The table lists maximum zone-centre phonon frequency without LO shift, formation energy and volume per atom for 8 crystals that contain oxygen, calculated with SevenNet-0+D3(BJ) in SevenNet.

```
crystal           max. phonon at Γ, no LO shift (cm⁻¹)  formation energy (eV/atom)  volume per atom (Å³)
Au2SO4 (Fddd)                                      969                      −0.659                 16.62
LiTa2AuO6 (R3)                                     898                      −2.229                 11.70
SnSiO4 (I4_1md)                                    849                      −2.142                 10.09
CaHf2PbO6 (Imm2)                                   790                      −3.089                 13.37
YAlO3 (I4/mcm)                                     787                      −3.420                 10.13
KLaHf2O6 (Amm2)                                    766                      −3.416                 13.86
LuAlO3 (R3c)                                       751                      −3.460                 10.06
ZrGeO4 (R-3m)                                      628                      −2.270                 10.18
```

No crystal here exceeds the maximum zone-centre phonon frequency without LO shift of Au2SO4, which is 969 cm⁻¹, and none falls below that of ZrGeO4, which is 628 cm⁻¹. There is a tendency for the formation energy to be higher in crystals whose maximum zone-centre phonon frequency without LO shift is higher. YAlO3 and ZrGeO4 go against this. The maximum zone-centre phonon frequency without LO shift is 787 cm⁻¹ for YAlO3 and 628 cm⁻¹ for ZrGeO4, while the formation energy is −3.420 eV/atom for YAlO3 and −2.270 eV/atom for ZrGeO4, so YAlO3 has the lower formation energy despite its higher maximum zone-centre phonon frequency without LO shift.